Calculated band gap, surface energy, mean nearest-neighbour distance and ionisation energy of 15 films with (010) faces that contain phosphorus are given below. Method: r2SCAN. Program: unnamed code.

```
crystal          crystal structure    film  band gap (eV)  surface energy (J/m²)  mean nearest-neighbour distance (Å)  ionisation energy (eV)
Al2In2PN3(010)                  Cm   3.5 Å          2.333                    0.9                                 1.91                   5.867
AlGaIn2P4(010)                  Cm   4.0 Å          2.252                    0.7                                 2.34                   5.833
Al2Ga2AsP3(010)                 Cm   5.9 Å          0.729                    1.0                                 2.35                   5.698
AlGa3P2N2(010)                  Cm   5.3 Å          1.230                    1.1                                 1.99                   5.554
AlInP2(010)                 Pmc2_1  13.8 Å          1.730                    0.7                                 2.41                   5.545
GaIn3P4(010)                    Cm   8.2 Å          1.626                    0.7                                 2.44                   5.489
AlGa3As2P2(010)                 Cm   9.8 Å          1.180                    0.8                                 2.37                   5.468
Al6SbAs3P2(010)                 Cm  18.2 Å          1.674                    0.8                                 2.41                   5.353
GaInAsP(010)                    Cm  10.3 Å          1.542                    0.6                                 2.43                   5.333
CoP2(010)                   P2_1/c  11.1 Å          0.228                    1.8                                 2.17                   5.329
ZnSnAsP(010)                    Cc   8.1 Å          0.824                    0.7                                 2.41                   5.248
In5Sb2AsP2(010)                 Cm   8.7 Å          1.278                    0.5                                 2.61                   5.091
Ga3Sb2P(010)                  Imm2  18.7 Å          0.524                    0.6                                 2.46                   4.725
SrCaZn4P4(010)                C2/m   8.0 Å          1.620                    0.8                                 2.49                   4.177
Ba3P4(010)                    Fdd2  18.3 Å          0.618                    0.5                                 2.65                   2.868
```

Crystals with a larger mean nearest-neighbour distance mostly have a lower ionisation energy. Against the tendency: mean nearest-neighbour distance 2.41 Å for AlInP2(010) and 2.17 Å for CoP2(010), ionisation energy 5.545 eV and 5.329 eV. The ionisation energy of AlInP2(010) is thus higher despite its larger mean nearest-neighbour distance.

Of the crystals listed, 7 contain aluminium. Their mean ionisation energy is 5.617 eV, against 4.782 eV for the others. Al2In2PN3(010) has the highest ionisation energy in the table (5.867 eV), Ba3P4(010) the lowest (2.868 eV).